The table below lists the electron affinity, mean nearest-neighbour distance and minimum direct gap of 8 films with (110) faces, all calculated with PBE in Quantum ESPRESSO.

| crystal | crystal structure | film | electron affinity (eV) | mean nearest-neighbour distance (Å) | minimum direct gap (eV) |
|---|---|---|---|---|---|
| CdO(110) | zinc blende | 3.6 Å | 4.7 | 2.104 | 1.063 |
| K3GaP2(110) | C2/c | 7.3 Å | 2.3 | 2.696 | 1.221 |
| CsAu(110) | CsCl type | 15.5 Å | 2.5 | 3.730 | 1.399 |
| MgO(110) | rock salt | 13.5 Å | 2.6 | 2.077 | 2.108 |
| Na2Se(110) | antifluorite | 4.8 Å | 2.3 | 2.861 | 2.147 |
| Ba2ZnMoO6(110) | Fm-3m | 5.8 Å | 3.2 | 2.069 | 2.275 |
| CsKSnCl6(110) | F-43m | 3.7 Å | 4.2 | 2.677 | 2.909 |
| BaCl2(110) | fluorite | 15.5 Å | 1.4 | 3.126 | 4.777 |

At the top of the range, the mean nearest-neighbour distance of CsAu(110) is largest, at 3.730 Å. At the bottom sits Ba2ZnMoO6(110), with 2.069 Å. The electron affinity and the mean nearest-neighbour distance pull in opposite directions. A larger electron affinity usually means a smaller mean nearest-neighbour distance.

An exception to this trend shows up with CdO(110) and Ba2ZnMoO6(110). Although CdO(110) has the larger electron affinity of the two (4.7 eV against 3.2 eV), its mean nearest-neighbour distance is larger, at 2.104 Å against 2.069 Å. CsKSnCl6(110) does not follow the tendency either. Its electron affinity of 4.2 eV is larger than the 2.6 eV of MgO(110), while its mean nearest-neighbour distance of 2.677 Å is larger than that of MgO(110), which is 2.077 Å.